Values for band gap, density and volume per atom of 8 crystals that contain caesium come from LDA calculations run in VASP 6.6.1. Mean atomic mass comes straight from the formula, not from the calculations.

<table>
<tr><th>crystal</th><th>structure</th><th>mean atomic mass (u)</th><th>band gap (eV)</th><th>density (g/cm³)</th><th>volume per atom (Å³)</th></tr>
<tr><td>CsH</td><td>CsCl type</td><td>66.96</td><td>2.4</td><td>4.6</td><td>24.3</td></tr>
<tr><td>CsH</td><td>R-3m</td><td>66.96</td><td>1.6</td><td>4.0</td><td>27.8</td></tr>
<tr><td>CsPbCl3</td><td>cubic perovskite</td><td>89.29</td><td>1.5</td><td>4.5</td><td>33.3</td></tr>
<tr><td>CsBr</td><td>CsCl type</td><td>106.41</td><td>4.5</td><td>4.9</td><td>35.7</td></tr>
<tr><td>CsRbCl3</td><td>cubic perovskite</td><td>64.95</td><td>0.0</td><td>2.9</td><td>37.0</td></tr>
<tr><td>CsTl</td><td>CsCl type</td><td>168.64</td><td>0.0</td><td>6.8</td><td>41.0</td></tr>
<tr><td>CsI</td><td>CsCl type</td><td>129.91</td><td>3.8</td><td>5.0</td><td>42.9</td></tr>
<tr><td>CsSnI3</td><td>cubic perovskite</td><td>126.46</td><td>0.0</td><td>4.7</td><td>44.3</td></tr>
</table>

The volume per atom and the mean atomic mass tend to move together: larger volume per atom, higher mean atomic mass. CsRbCl3 and CsPbCl3 go against this: CsRbCl3 has the larger volume per atom (37.0 Å³ vs 33.3 Å³), yet its mean atomic mass is lower (64.95 u vs 89.29 u).

CsSnI3 and CsTl also break the trend: CsSnI3 has the larger volume per atom (44.3 Å³ against 41.0 Å³), yet its mean atomic mass is lower (126.46 u against 168.64 u). The volume per atom ranges from 24.3 Å³ for CsH (CsCl type) to 44.3 Å³ for CsSnI3.